# Crystals that contain nitrogen, density, elastic constant C13 and transverse speed of sound

I ran MACE-MPA-0 calculations in MACE on 13 crystals that contain nitrogen to get their density, elastic constant C13 and transverse speed of sound. The table gives the results. The mean atomic mass is determined by the formula and is not a computed result.

```
crystal    structure  density (g/cm³)  C13 (GPa)  mean atomic mass (u)  transverse speed of sound (km/s)
TaCrWN3         P3m1           12.841        178                 76.47                              3.07
Hf4MoN5         R-3m           12.749        208                 87.99                              2.96
ZrHfWN3         P3m1           11.948        206                 82.60                              2.88
ZrHfN2        P4/mmm           10.352        151                 74.43                              3.47
TaCrMo2N4      P-6m2           10.033        247                 60.11                              3.97
HfCr2N3       I4/mmm            8.851        134                 54.08                              2.65
TaCr4CN4        P3m1            8.656        177                 45.70                              3.72
ZrMoN2        P4/mmm            7.902        155                 53.80                              3.40
ZrNb2CN2      I4/mmm            7.532        159                 52.84                              2.80
ZrGeN2        P4/mmm            6.495         86                 47.97                              2.74
Ti2NbN3       I4/mmm            6.357        115                 38.44                              4.61
Ti2CrCN2        P3m1            5.708        157                 31.29                              5.27
MgSiN2           R3m            3.012         62                 20.10                              4.53
```

Of all entries, TaCrMo2N4 comes out with the highest elastic constant C13 (247 GPa), while MgSiN2 has the lowest (62 GPa). Crystals with a higher density mostly have a higher elastic constant C13 as well, though not without exceptions. Compare TaCrWN3 with TaCrMo2N4: the first has the higher density (12.841 g/cm³ against 10.033 g/cm³) and still the lower elastic constant C13 (178 GPa against 247 GPa). I see the same kind of exception for ZrHfN2 and TaCr4CN4. With 10.352 g/cm³, ZrHfN2 has a higher density than TaCr4CN4 with 8.656 g/cm³, but its elastic constant C13 of 151 GPa is lower than the 177 GPa of TaCr4CN4. Mean elastic constant C13: 203 GPa over the 3 crystals that contain molybdenum, 142 GPa over the rest.